Summary of band gap on the k-point mesh and maximum atomic spin moment in crystals of space group Ima2

For 8 crystals of space group Ima2, we calculated the band gap on the k-point mesh and maximum atomic spin moment with r2SCAN, using VASP 6.6.1, and collect the results here. The structures had been relaxed beforehand with PBE+U. Zero stands for any gap under 0.1 eV.

| crystal | gap on the k-point mesh (eV) | max. spin moment of an atom (μB) |
|---|---|---|
| Ca2VInO5 | 0.0 | 1.80 |
| Na2ScMnF7 | 3.0 | 4.61 |
| Ba2MnCoO5 | 0.0 | 3.71 |
| Na2LiCrF7 | 0.6 | 1.98 |
| Mn2Ga2O5 | 1.0 | 4.51 |
| Li2CrHgF7 | 1.5 | 2.85 |
| Na2MnTlF7 | 0.4 | 4.52 |
| MgV2CdO7 | 1.6 | 0.00 |

The largest maximum atomic spin moment in the table belongs to Na2ScMnF7 (4.61 μB), the smallest to MgV2CdO7 (0.00 μB). For these crystals, knowing the band gap on the k-point mesh says little about the maximum atomic spin moment. For the 4 crystals that contain manganese, the mean maximum atomic spin moment is 4.34 μB, compared with 1.66 μB for all other entries.